Using the unnamed code with rVV10, the mean nearest-neighbour distance, work function and energy above the bulk were calculated for each of 10 sheets that contain tantalum, and the table records the results.

```
crystal             form  mean nearest-neighbour distance (Å)  work function (eV)  energy above the bulk (J/m²)
TaSnTe4     single layer                                 2.86                5.20                         0.431
HfTaNb2S8   single layer                                 2.50                5.62                         0.456
TaMo4Se10       2 layers                                 2.57                5.53                         0.510
TaMoSe4         2 layers                                 2.59                5.57                         0.514
Ta3NbS8     single layer                                 2.50                5.34                         0.460
Hf3TaSe6S2  single layer                                 2.62                5.08                         0.414
TaMo3Se8        2 layers                                 2.58                5.48                         0.504
Ta5Te2          2 layers                                 2.91                4.03                         0.587
TaWMoS6     single layer                                 2.44                5.87                         0.482
TaS2            2 layers                                 2.50                5.22                         0.488
```

When the crystals were compared by work function and by mean nearest-neighbour distance, a larger work function was mostly matched by a smaller mean nearest-neighbour distance. For TaMoSe4 compared with TaS2, the tendency was reversed. The work function was 5.57 eV against 5.22 eV, while the mean nearest-neighbour distance was 2.59 Å against 2.50 Å, so TaMoSe4 had the larger work function and still the larger mean nearest-neighbour distance. The comparison of TaMo4Se10 and Ta3NbS8 gave a further exception. For TaMo4Se10 the work function came out larger, at 5.53 eV against 5.34 eV, and the mean nearest-neighbour distance came out larger, at 2.57 Å against 2.50 Å.